This table reports calculated mean nearest-neighbour distance and shear modulus for 15 crystals that contain niobium. The calculations were made with SevenNet-0 in SevenNet 0.13.0.

| crystal | structure | mean nearest-neighbour distance (Å) | shear modulus (GPa) |
|---|---|---|---|
| NbFe6Sn6 | P6/mmm | 2.71 | 14.2 |
| Hf2TiNbO8 | P1 | 2.04 | 74.6 |
| Li2NbOsO6 | R-3 | 1.98 | 62.1 |
| Y4NbBi2SbS14 | C2/m | 2.62 | 20.2 |
| Nb2CO | P-6m2 | 2.24 | 72.6 |
| LaY2NbO7 | Cmcm | 2.12 | 70.0 |
| TaNb3Co12 | Pmm2 | 2.48 | 37.4 |
| NbW | CsCl type | 2.81 | 39.7 |
| Li4TiNb3 | Im-3m | 2.68 | 22.1 |
| Nb3VO8 | P2/m | 1.99 | 49.7 |
| NbRuO4 | P2_1/c | 2.04 | 65.7 |
| Ta5NbC6 | P-6 | 2.14 | 82.0 |
| Ti2NbAl5Co4 | Pm | 2.53 | 42.0 |
| Nb2CN | P4/mmm | 2.24 | 117.2 |
| Nb2Al5Cu2Rh5 | P4mm | 2.59 | 32.5 |

Among these crystals, the mean nearest-neighbour distance reaches its maximum of 2.81 Å for NbW and its minimum of 1.98 Å for Li2NbOsO6. The table shows a general trend of smaller mean nearest-neighbour distances in crystals with higher shear moduli.

Compared with Li2NbOsO6, Nb2CN has a higher shear modulus, 117.2 GPa against 62.1 GPa. Its mean nearest-neighbour distance, however, is larger: 2.24 Å for Nb2CN and 1.98 Å for Li2NbOsO6. Another case I found runs against the trend as well. For Nb2CO the shear modulus is 72.6 GPa and for Nb3VO8 it is 49.7 GPa, so Nb2CO has the higher shear modulus. Even so, the mean nearest-neighbour distance of Nb2CO, 2.24 Å, is larger than that of Nb3VO8, 1.99 Å.